We compute the degree of spin polarisation near the Fermi level, density of states near the Fermi level and net spin moment per atom of 17 crystals of four elements with vdW-DF2, using SIESTA, and collect the results in the table below. The crystal structures come from a prior relaxation with PBEsol. Unlike the other columns, the mean atomic mass is not a calculated result. It follows from the formula alone.

| crystal | structure | degree of spin polarisation (%) | mean atomic mass (u) | DOS within 0.2 eV of the Fermi level (states/eV per atom) | net moment per atom (μB) |
|---|---|---|---|---|---|
| NbCrSiC | R3m | 0.12 | 46.25 | 0.79 | 0.33 |
| MnNiPdPt | Pmmm | 5.62 | 103.78 | 0.88 | 1.17 |
| MnFeNiPt | Pmmm | 7.83 | 91.14 | 1.18 | 1.55 |
| MnFe3NiPt | Pm | 12.52 | 79.37 | 1.17 | 1.57 |
| MnCoNiPt | Pmmm | 17.66 | 91.91 | 1.23 | 1.22 |
| MnFe2Co5Pt2 | P4mm | 20.78 | 85.15 | 0.90 | 1.70 |
| MnFe2Pd5Pt2 | P4mm | 35.73 | 108.89 | 0.94 | 1.17 |
| MnFe2Ni5Pt2 | P4mm | 44.50 | 85.03 | 1.18 | 1.22 |
| MnFe2NiPt2 | P4/mmm | 48.09 | 102.58 | 0.80 | 1.76 |
| Fe3CoNiPt | Pm | 51.23 | 80.04 | 0.75 | 1.77 |
| NiAg2GeO4 | Pmm2 | 52.80 | 51.38 | 0.24 | 0.12 |
| Fe3NiCuPt | Pm | 57.28 | 80.81 | 0.81 | 1.47 |
| ZnFeCo2Ni4 | Pmm2 | 57.37 | 59.23 | 0.81 | 0.97 |
| FeCo2Ni4Cu | Pmm2 | 65.25 | 59.00 | 0.85 | 1.00 |
| FeCo2Ni4Ag | Pmm2 | 67.42 | 64.54 | 0.88 | 1.01 |
| Ti2MnFeO6 | R3 | 81.45 | 30.25 | 0.36 | 0.90 |
| Ti2MnCrO6 | R3 | 99.33 | 29.87 | 0.34 | 0.70 |

The net spin moment per atom and the mean atomic mass follow a common trend: where the net spin moment per atom is larger, the mean atomic mass is usually higher too. Compared with MnFe2Pd5Pt2, Fe3CoNiPt has a larger net spin moment per atom (1.77 μB against 1.17 μB), yet a lower mean atomic mass (80.04 u against 108.89 u), contrary to the trend. Such calculations cannot tell whether each crystal is accessible in practice. Some of the structures exist only on paper.